### Crystals that contain rhenium, computed maximum zone-centre phonon frequencies without LO shift

The table holds calculated maximum zone-centre phonon frequencies without LO shift of 7 crystals that contain rhenium. Method: r2SCAN+rVV10. Program: the unnamed code. The mean atomic mass is not a calculated result. It follows from the formula.

```
crystal,structure,mean atomic mass (u),"max. phonon at Γ, no LO shift (cm⁻¹)"
NbReS4,P-6m2,68,413.8
ReWTeS3,P2_1/m,99,407.4
ReTeS,R3m,115,380.5
Li2ReCl6,R-3,46,353.0
Ag2ReCl6,R-3,68,349.7
Cu2ReCl6,R-3,58,344.0
ReTe2,P6_3/mmc,147,226.1
```

NbReS4 has the highest maximum zone-centre phonon frequency without LO shift in the table, 413.8 cm⁻¹. The lowest maximum zone-centre phonon frequency without LO shift belongs to ReTe2, with 226.1 cm⁻¹. The mean atomic mass varies without clear relation to the maximum zone-centre phonon frequency without LO shift.